## A table of band gap and effective hole mass for crystals that contain lithium

The band gap and effective hole mass given below for 6 crystals that contain lithium come from calculations with PBE in GPAW. We took structures that had already been relaxed with LDA.

| crystal | structure | band gap (eV) | hole mass (mₑ) |
|---|---|---|---|
| NaLiTaNbO6 | R3 | 3.28 | 2.478 |
| NaLiTa2O6 | R3 | 3.48 | 2.425 |
| NaLiNb2O6 | R3 | 3.17 | 2.406 |
| Li2NbBiO6 | R3 | 1.71 | 2.041 |
| Li2MoSnO6 | R-3 | 2.44 | 1.773 |
| Li2TaNbO6 | P4/mmm | 1.70 | 1.689 |

Across the table, the effective hole mass ranges from 1.689 mₑ for Li2TaNbO6 to 2.478 mₑ for NaLiTaNbO6. The band gap and the effective hole mass broadly rise together: a larger band gap usually comes with a larger effective hole mass.

A counterexample is NaLiTa2O6, whose band gap (3.48 eV) is larger than that of NaLiTaNbO6 (3.28 eV) but whose effective hole mass (2.425 mₑ) is smaller than the value for NaLiTaNbO6 (2.478 mₑ). The 3 crystals that contain sodium have a mean effective hole mass of 2.436 mₑ, compared with 1.834 mₑ for the others.